# Computed Young's modulus, formation energy, Poisson's ratio and transverse speed of sound for a set of crystals of three elements

Listed below are Young's modulus, formation energy, Poisson's ratio and transverse speed of sound for 16 crystals of three elements. None of the values is measured, since all come from MACE-MPA-0 calculations in MACE.

```
crystal            Young's modulus (GPa)  formation energy (eV/atom)  Poisson's ratio  transverse speed of sound (km/s)
MgCdO2 (P-4m2)                     82.18                       -1.93            0.358                               2.5
CoNi4Cu (Cm)                      215.21                        0.03            0.307                               3.0
NbAl5Ni2 (I4/mmm)                 231.01                       -0.52            0.243                               4.2
Li2InCu (F-43m)                    67.06                       -0.22            0.241                               2.3
Fe3Ni4Ir2 (Fmm2)                  246.07                       -0.02            0.305                               2.8
ScNiPt4 (Cmmm)                    153.98                       -0.52            0.359                               2.0
CoNiPd (P-6m2)                    187.21                        0.11            0.318                               2.7
Ba4Se3S (Pm-3m)                    60.37                       -2.05            0.262                               2.3
AlFe3C (Pm-3m)                    300.00                       -0.16            0.268                               4.3
Sc2AlN3 (P-3m1)                   350.09                       -1.68            0.227                               5.8
Ta6SiGe (Pm-3)                    269.33                       -0.28            0.314                               2.6
Ag2AuSn (Pm)                       42.64                       -0.06            0.401                               1.2
ZrHf7N8 (P-6m2)                   375.37                       -1.77            0.264                               3.4
Pt2SiGe (P2_1/m)                  152.10                       -0.60            0.352                               2.1
Li2CeP2 (P4/nmm)                   73.90                       -0.89            0.259                               2.6
Zr3Sn3N8 (Imm2)                   153.45                       -0.57            0.326                               3.0
```

No systematic trend links the formation energy to the Poisson's ratio in this set.